I ran PBE calculations in GPAW 26.7.0 for 12 single layers, and the table collects the resulting effective hole mass and effective electron mass. The atomic positions and cells had been relaxed with PBEsol before I ran these calculations.

| crystal | hole mass (mₑ) | electron mass (mₑ) |
|---|---|---|
| PtSnS4 | 0.5 | 0.539 |
| PtSnSe2S2 | 0.4 | 0.503 |
| ScSbS3 | 0.5 | 0.306 |
| Ga3H2N3 | 1.4 | 0.506 |
| As2Te3 | 0.3 | 1.211 |
| Hf2Pt2Se3S5 | 0.3 | 0.685 |
| ScSbSe3 | 0.4 | 0.207 |
| Hf2SnS3O3 | 0.4 | 1.142 |
| HgSbS3 | 0.5 | 0.390 |
| HgSbSeS2 | 0.5 | 0.331 |
| Ga3As3H2 | 0.1 | 0.097 |
| Al2GaIn3Se6 | 2.7 | 0.200 |

If I sort the table by effective electron mass, As2Te3 comes out on top at 1.211 mₑ and Ga3As3H2 at the bottom at 0.097 mₑ. I looked for a link between the effective electron mass and the effective hole mass in these crystals and did not find a clear one. Splitting the table in two, I get a mean effective electron mass of 0.268 mₑ for the 3 crystals that contain gallium and of 0.590 mₑ for the rest.